The table lists the change in volume per atom, maximum gap near the Fermi level and distance to the site's neighbours of 16 phosphorus-doped crystals. All values were calculated with r2SCAN in the unnamed plane-wave code.

| crystal | crystal structure | defect | change in volume (%) | max. gap near the Fermi level (eV) | mean distance to neighbours (Å) |
|---|---|---|---|---|---|
| SiGe3 | P2/m | P-doped, cell of 32 atoms | -0.414 | 0.2 | 2.39 |
| Si12Ge3Sn | Cm | P-doped, cell of 48 atoms | -0.563 | 0.4 | 2.35 |
| SiC | C2/m | P-doped, cell of 72 atoms | -0.414 | 0.4 | 1.89 |
| GaCuTeSe | I2_12_12_1 | P-doped, cell of 32 atoms | -0.971 | 0.6 | 2.28 |
| SiGe | P1 | P-doped, cell of 48 atoms | -0.608 | 0.7 | 2.36 |
| MgV2O6 | Amm2 | P-doped, cell of 36 atoms | 0.665 | 0.8 | 2.15 |
| Cd5HgSe5S | R3 | P-doped, cell of 48 atoms | -0.562 | 0.8 | 2.50 |
| ZnSiO3 | Imm2 | P-doped, cell of 50 atoms | 3.814 | 1.1 | 2.21 |
| CaTiGeO5 | C2/c | P-doped, cell of 32 atoms | 4.079 | 1.2 | 2.16 |
| NbAlO4 | C2/m | P-doped, cell of 48 atoms | 2.490 | 1.4 | 2.28 |
| ZnCd5S6 | P3m1 | P-doped, cell of 36 atoms | 0.106 | 1.4 | 2.45 |
| BiVO4 | I4_1/a | P-doped, cell of 24 atoms | 2.054 | 1.9 | 2.52 |
| Mg3N2 | P6_3/mmc | P-doped, cell of 70 atoms | 1.983 | 1.9 | 2.47 |
| MgCdS2 | P3m1 | P-doped, cell of 36 atoms | 0.212 | 2.0 | 2.52 |
| MgGeN2 | Pna2_1 | P-doped, cell of 32 atoms | 4.349 | 2.7 | 2.31 |
| C | diamond | P-doped, cell of 54 atoms | 2.866 | 3.9 | 1.70 |

Crystals with a larger maximum gap near the Fermi level mostly have a larger change in volume per atom as well. Compare P-doped MgCdS2 with P-doped ZnSiO3. P-doped MgCdS2 has a maximum gap near the Fermi level of 2.0 eV, P-doped ZnSiO3 one of 1.1 eV. Still, P-doped MgCdS2 has a smaller change in volume per atom, with 0.212 % against 3.814 %.

P-doped SiGe and P-doped SiGe3 are another exception. P-doped SiGe has the larger maximum gap near the Fermi level, with 0.7 eV against 0.2 eV. Yet its change in volume per atom of -0.608 % is smaller than that of P-doped SiGe3, which is -0.414 %. Group the crystals by whether they contain oxygen. There are 5 that do, with a mean change in volume per atom of 2.620 %. The others have a mean change in volume per atom of 0.544 %.